## Elastic constant C33 and band gap, computed for crystals of space group P-6m2

The table lists elastic constant C33 and band gap for 19 crystals of space group P-6m2. All values were calculated at the PBE level with Quantum ESPRESSO.

```
crystal    C33 (GPa)  band gap (eV)
Cs3BrCl2        24.7          4.372
Rb3BrCl2        29.6          4.229
Sr3Se2S         91.6          2.227
Ba3Se2S         72.9          2.131
Tl3ICl2         31.6          2.096
ScGaIn2O6      238.5          1.689
La2CdP2Te       84.1          1.185
Y2Te2Se        112.9          0.616
SiC            515.1          0.612
KPb2PCl2        61.4          0.434
YAlN2          269.2          0.307
RbPb2PBr2       56.6          0.287
ScBe2N2Cl      426.9          0.241
Nb3CN2         761.3          0.000
ZrMoN2         401.0          0.000
ZrHfN2         529.2          0.000
Ti2BrN         267.6          0.000
ScV2BrN2       374.1          0.000
TiNbN2         723.7          0.000
```

- Band gap and elastic constant C33 tend to move in opposite directions across the table.
- The tendency does not hold for ScGaIn2O6 compared with RbPb2PBr2. Although ScGaIn2O6 has the larger band gap (1.689 eV, against 0.287 eV for RbPb2PBr2), its elastic constant C33 of 238.5 GPa is higher than the 56.6 GPa of RbPb2PBr2.
- Likewise, SiC (band gap 0.612 eV, elastic constant C33 515.1 GPa) and Ti2BrN (band gap 0.000 eV, elastic constant C33 267.6 GPa) do not follow the tendency: SiC has the larger band gap, but its elastic constant C33 is higher.